Below are 16 crystals of space group C2 that contain arsenic. Their formation energy and band gap come from PBEsol calculations run in VASP. The mean atomic mass is read off the formula, so it does not depend on the calculations.

```
crystal        formation energy (eV/atom)  mean atomic mass (u)  band gap (eV)
Cd2Ge2As3P                        -0.0584                 78.23           0.00
AlGa2SbAs2                        -0.2584                 73.01           0.49
Al3AsP2O12                        -2.4937                 22.77           4.41
Al3In4As7                         -0.2910                 76.05           0.52
Cd2As3P                           -0.0437                 80.09           0.39
AlIn4SbAs2P2                      -0.2124                 81.98           0.34
Al3GaIn2As6                       -0.3206                 69.15           0.74
Al6Sb2AsP3                        -0.3453                 47.77           0.88
AlIn3As2N2                        -0.2151                 68.66           0.00
Al6SbAs2P3                        -0.4189                 43.87           0.85
Zn2SnPbSb2As2                      0.0053                106.25           0.00
Ga3In4As7                         -0.2344                 85.21           0.00
SbAs                               0.0488                 98.34           0.00
ZnBeGe2As2P2                      -0.1759                 53.93           0.71
AgAsO2                            -0.8301                 53.70           2.27
In5Sb2AsN2                         0.0554                 92.06           0.00
```

The formation energy is highest for In5Sb2AsN2 (0.0554 eV/atom) and lowest for Al3AsP2O12 (-2.4937 eV/atom). On the whole, the formation energy falls as the band gap rises: where the band gap is larger, the formation energy tends to be lower. Compare Cd2As3P and Ga3In4As7: the band gap is 0.39 eV for Cd2As3P and 0.00 eV for Ga3In4As7, while the formation energy is -0.0437 eV/atom and -0.2344 eV/atom. So here the larger band gap goes with the higher formation energy.

Band gaps calculated with PBEsol are usually smaller than measured ones.